**Computed maximum atomic spin moment, Fermi velocity, degree of spin polarisation near the Fermi level and density of states near the Fermi level of crystals that contain manganese**

For 10 crystals that contain manganese, the table gives the maximum atomic spin moment, Fermi velocity, degree of spin polarisation near the Fermi level and density of states near the Fermi level. These values come from calculations with revPBE, carried out in GPAW. Before these calculations, the structures had been relaxed with a different method, PBE.

```
crystal            max. spin moment of an atom (μB)  mean Fermi velocity (×10⁵ m/s)  degree of spin polarisation (%)  DOS within 0.2 eV of the Fermi level (states/eV per atom)
MnCoPd2 (Pmmm)                                3.650                             3.1                               63                                                      0.805
MnFeNi2 (P4/mmm)                              3.254                             3.5                               38                                                      0.757
MnCo2Pd (P4mm)                                3.411                             3.1                               48                                                      0.695
Ti2MnOs (Heusler)                             0.732                             4.3                               34                                                      0.652
MnCrP2 (P-3m1)                                1.609                             2.9                                7                                                      0.609
MnAlGa2 (Heusler)                             3.511                             6.5                               38                                                      0.549
MnMoP2 (P-3m1)                                1.765                             3.8                                0                                                      0.525
MnAlPt2 (Heusler)                             3.694                             6.7                               16                                                      0.484
MnS (rock salt)                               4.117                             5.0                                0                                                      0.481
MnAlAu2 (Heusler)                             3.709                             8.1                               27                                                      0.401
```

As a rule, though not a strict one, the crystals with a higher density of states near the Fermi level are also those with a higher degree of spin polarisation near the Fermi level. MnMoP2 does not fit this tendency: its density of states near the Fermi level is higher than that of MnAlAu2 (0.525 states/eV per atom against 0.401 states/eV per atom), yet its degree of spin polarisation near the Fermi level is lower (0 % against 27 %).